For 9 crystals of space group P-4m2 that contain phosphorus, the table gives the net spin moment per atom and lattice parameter a. These values come from calculations with PBE, carried out in VASP 6.6.1.

| crystal | net moment per atom (μB) | a (Å) |
|---|---|---|
| Fe2PCl | 1.016 | 2.912 |
| Cr2PCl | 1.999 | 3.533 |
| Zr4CoNi2P8 | 0.069 | 3.595 |
| Li2CrCoP2 | 0.278 | 3.717 |
| LiNd2AgP4 | 0.734 | 3.830 |
| Li2HfCoP2 | 0.159 | 3.864 |
| TiAlP2 | 0.221 | 3.881 |
| Mn3IrP | 0.000 | 3.939 |
| Na2MnZnP2 | 0.000 | 4.034 |

The lattice parameter a and the net spin moment per atom tend to run against each other. Where the lattice parameter a is larger, the net spin moment per atom is mostly smaller. LiNd2AgP4 does not fit this tendency: its lattice parameter a is larger than that of Zr4CoNi2P8 (3.830 Å against 3.595 Å), yet its net spin moment per atom is larger (0.734 μB against 0.069 μB).